**Crystals of space group F-43m: calculated density, minimum direct gap and mean nearest-neighbour distance**

The table below lists the density, minimum direct gap and mean nearest-neighbour distance of 8 crystals of space group F-43m, all calculated with PBE in Quantum ESPRESSO 7.5.

| crystal | density (g/cm³) | minimum direct gap (eV) | mean nearest-neighbour distance (Å) |
|---|---|---|---|
| CsKSnCl6 | 2.896 | 2.470 | 2.75 |
| CsLiCrO4 | 3.050 | 2.918 | 1.95 |
| MgZnAl4O8 | 3.952 | 4.331 | 1.94 |
| TlClO4 | 4.248 | 4.558 | 1.77 |
| MgZnGa4O8 | 5.467 | 2.793 | 2.00 |
| KSrZrBiO6 | 5.898 | 1.274 | 2.26 |
| MgZnIn4O8 | 6.102 | 1.533 | 2.09 |
| HfGe5N8 | 7.107 | 1.424 | 1.99 |

On the whole, the mean nearest-neighbour distance runs against the minimum direct gap, with crystals of larger minimum direct gap mostly showing a smaller mean nearest-neighbour distance. The trend does not hold for every pair. For CsKSnCl6 the minimum direct gap is 2.470 eV, larger than the 1.424 eV of HfGe5N8, but the mean nearest-neighbour distance of CsKSnCl6 is 2.75 Å, which is larger than the 1.99 Å found for HfGe5N8. At 4.558 eV, the minimum direct gap of TlClO4 is largest among these crystals, and at 1.274 eV, that of KSrZrBiO6 is smallest. For MgZnAl4O8 4.331 eV, MgZnGa4O8 2.793 eV, MgZnIn4O8 1.533 eV, each step down the group of the varying element lowers the minimum direct gap.